Calculated defect formation energy and maximum shift of a host atom for point defects in crystals that contain hydrogen

This table records the calculated defect formation energy and maximum shift of a host atom for 8 point defects in crystals that contain hydrogen. All calculations were done with MACE-MPA-0 in MACE.

| crystal | crystal structure | defect | defect formation energy (eV) | max. shift of a host atom (Å) |
|---|---|---|---|---|
| Ti4H5 | P-42m | H vacancy (site 2 of 3), cell of 35 atoms | 1.050 | 0.071 |
| NaH | rock salt | H vacancy, cell of 53 atoms | 0.828 | 0.127 |
| Cu2H | R-3m | B interstitial, cell of 37 atoms | 2.264 | 0.181 |
| ZrTiH2 | Pmmm | Zr vacancy, cell of 31 atoms | 2.069 | 0.297 |
| CaMg3H8 | Immm | Mg vacancy (site 2 of 2), cell of 23 atoms | 2.926 | 0.799 |
| HC2N3 | Cmc2_1 | Li interstitial, cell of 73 atoms | -0.802 | 0.843 |
| CsCaH3 | R-3m | O interstitial, −1% biaxial strain in the (111) plane, cell of 46 atoms | -4.036 | 1.059 |
| LiHS | Pcca | S vacancy (site 2 of 2), cell of 47 atoms | 2.438 | 1.594 |

The maximum shift of a host atom did not follow the defect formation energy in any clear way across these crystals. The S vacancy in LiHS gave the largest maximum shift of a host atom of all the crystals listed (1.594 Å), and the H vacancy in Ti4H5 gave the smallest maximum shift of a host atom (0.071 Å).